**Crystals that contain zirconium compared by elastic constant C11, density and Young's modulus**

We report elastic constant C11, density and Young's modulus of 10 crystals that contain zirconium, all computed with MACE-MPA-0 using MACE.

```
crystal             C11 (GPa)  density (g/cm³)  Young's modulus (GPa)
Zr4ZnPbC2 (P-6m2)      219.81              7.7                  145.9
ZrSiN2 (P4/mmm)        416.59              5.4                  137.2
Zr5C2N3 (I4/mmm)       466.43              6.9                  405.0
ZrNi3 (Cu3Au type)     279.40              8.3                  227.6
SrZrSeO2 (P4/mmm)      229.51              4.9                  130.1
Ba2ZrRuO6 (P4/mmm)     262.73              6.5                  200.3
Zr5CN4 (I4/m)          462.97              7.0                  372.7
SrZrRu2Si2 (P4mm)      178.97              5.9                  118.7
Zr2TiNb2N5 (R-3m)      421.91              7.2                  291.6
CaZrPI (R3m)            79.97              4.8                   62.8
```

- Crystals with a higher density mostly have a higher Young's modulus as well.
- Counter to this, the Young's modulus of Zr4ZnPbC2 (145.9 GPa) is lower than that of Zr5C2N3 (405.0 GPa), although Zr4ZnPbC2 has the higher density (7.7 g/cm³ against 6.9 g/cm³).
- Extremes of density: ZrNi3 at 8.3 g/cm³ and CaZrPI at 4.8 g/cm³.
- The mean density is 7.2 g/cm³ for the 3 crystals that contain carbon and 6.1 g/cm³ for all others.